Calculations with PET-OMat-S in UPET 0.3.1 yield the elastic constant C13, elastic constant C33 and elastic constant C11 of 16 crystals that contain carbon, which the table collects.

```
crystal    structure  C13 (GPa)  C33 (GPa)  C11 (GPa)
TaMoC2         P-3m1     241.23      582.6     469.80
TiTa5C6        P-3m1     204.08      494.4     536.55
MgHfOs2C4       P4mm     182.94      302.8     286.69
Ta3Mo3C4        P3m1     171.26      441.2     444.30
TaC            P-62m     142.34      607.7     400.75
Ta2GaC           R3m     134.63      294.2     329.29
TiVC2         P4/mmm     130.93      587.6     527.99
ErNbC2          R-3m     119.73      364.4     388.75
CrMoC2        P4/mmm     117.73      539.5     402.18
VSi4C5          P3m1      78.08      454.1     425.04
MgV2C2          P4mm      52.47      125.4     171.91
Ge2Sn3C        I-4m2      42.78       82.2     101.55
Ge5Sn2C         P3m1      29.83      124.6      79.12
Ge3Sn3C2         R3m      23.63      114.0     110.06
Si2Sn3C3        P3m1      15.84       87.6     157.80
Na4Mg2CS2     P4/mmm      12.76       36.6      64.16
```

The highest elastic constant C33 in the table belongs to TaC, the lowest elastic constant C33 to Na4Mg2CS2. In most cases, where the elastic constant C11 is higher, the elastic constant C33 is higher too. TiTa5C6 and TaC go against this tendency: TiTa5C6 has the higher elastic constant C11 of the two (536.55 GPa against 400.75 GPa), yet its elastic constant C33, 494.4 GPa, is lower than that of TaC, 607.7 GPa. Averaged over the 4 crystals that contain tin, the elastic constant C33 is 102.1 GPa. Over the remaining crystals it is 402.5 GPa.